The table lists the elastic constant C13 and Young's modulus of 14 crystals of three elements. All values were calculated with PBEsol in VASP 6.6.1.

```
crystal	C13 (GPa)	Young's modulus (GPa)
CoNi2Pt3 (P4/mmm)	194.58	292.0
GaPt5P (P4/mmm)	179.30	209.1
Zr3C2N (P-3m1)	131.22	440.0
MoSiC2 (P6_3mc)	124.00	266.6
GaInO3 (R-3)	120.05	197.6
Mn2Al3Co (P4/mmm)	118.96	237.9
Y3AlO6 (R3)	95.64	183.8
Al3BiO6 (R3)	94.39	247.5
Al2NiCu (P-6m2)	94.28	177.1
Ti3MoGe2 (P-3m1)	86.49	122.8
MgSc3B8 (P6/mmm)	62.25	413.0
LiScO2 (P4_12_12)	58.70	54.1
Si7Ge8Sn (P-4m2)	50.97	128.9
Cd4SeS3 (P3m1)	42.90	46.2
```

- The elastic constant C13 is highest for CoNi2Pt3, 194.58 GPa, and lowest for Cd4SeS3, 42.90 GPa.
- The elastic constant C13 and the Young's modulus tend to rise together. A higher elastic constant C13 usually comes with a higher Young's modulus.
- Not every pair fits. For GaInO3 the elastic constant C13 is 120.05 GPa and the Young's modulus is 197.6 GPa. For MgSc3B8 they are 62.25 GPa and 413.0 GPa. The Young's modulus of GaInO3 is lower, although its elastic constant C13 is higher.